### Work function and density of states near the Fermi level of films that contain iridium

Work function and density of states near the Fermi level, calculated with PW91 in GPAW 26.7.0, for 6 films that contain iridium. Values are below. Crystal structures: relaxed with PBEsol first. The values here were calculated on those.

| crystal | crystal structure | film | work function (eV) | DOS within 0.2 eV of the Fermi level (states/eV per atom) |
|---|---|---|---|---|
| IrRu2(0001) | CdI2 type | 13.2 Å | 5.2 | 1.16 |
| CuIr2(101) | I4/mcm | 8.8 Å | 5.1 | 1.10 |
| AgIrRu(0001) | – | 13 Å, Ag at the surface | 4.9 | 0.76 |
| CoIrRu(0001) | – | 13 Å, Co at the surface | 4.9 | 1.27 |
| ScIrSi3(100) | I4mm | 4.1 Å | 4.7 | 0.58 |
| FeIrRu(0001) | – | 13 Å, Fe at the surface | 4.6 | 1.21 |

Largest value of work function is for IrRu2(0001) (5.2 eV). Smallest is for FeIrRu(0001) (4.6 eV). Density of states near the Fermi level and work function do not follow each other here in any clear way.